# Computed gap between filled and empty levels, outward shift of the neighbours and maximum shift of a host atom for a set of point defects in crystals that contain zirconium

Every value in the table below is a calculated one: VASP was used with PBE to obtain the gap between filled and empty levels, outward shift of the neighbours and maximum shift of a host atom of 9 point defects in crystals that contain zirconium.

```
crystal,crystal structure,defect,gap between filled and empty levels (eV),mean outward shift of neighbours (Å),max. shift of a host atom (Å)
Li2ZrMoO6,R3,"Mo-on-Zr antisite, cell of 40 atoms",0.0,-0.1,0.15
Li2ZrN2,P-3m1,"Li vacancy, cell of 44 atoms",0.0,-0.1,0.27
Zr2SiGeO8,I-4,"Ge-on-Zr antisite (site 1 of 2), cell of 24 atoms",2.0,0.0,0.23
ZrTi3O8,P1,"O vacancy (site 6 of 8), cell of 23 atoms",0.2,0.0,0.13
ZrHf3O8,Amm2,"Hf vacancy (site 2 of 2), cell of 23 atoms",0.0,0.3,0.28
ZrTiO4,I-4m2,"Zr vacancy, +1.6% biaxial strain in the (001) plane, cell of 29 atoms",0.1,0.2,0.39
ZrTiPb2O6,Amm2,"O vacancy (next to 1 Zr), cell of 29 atoms",0.6,0.4,0.64
ZrCdSb2,P3m1,"Zr vacancy, cell of 35 atoms",0.0,0.0,0.19
ZrSi5C6,R3,"Zr-on-Si antisite (site 3 of 3), cell of 24 atoms",1.2,0.2,0.33
```

The maximum shift of a host atom is largest for the O vacancy in ZrTiPb2O6 (0.64 Å) and smallest for the O vacancy in ZrTi3O8 (0.13 Å). Crystals with a larger outward shift of the neighbours tend to have a larger maximum shift of a host atom as well, although the trend is not strict. Look at the O vacancy in ZrTi3O8 and the Li vacancy in Li2ZrN2 to see that the rule is not strict: the O vacancy in ZrTi3O8 has a larger outward shift of the neighbours (0.0 Å against -0.1 Å), but a smaller maximum shift of a host atom (0.13 Å against 0.27 Å). Averaged over the 3 crystals that contain titanium, the maximum shift of a host atom is 0.39 Å. For the remaining crystals the average is 0.24 Å.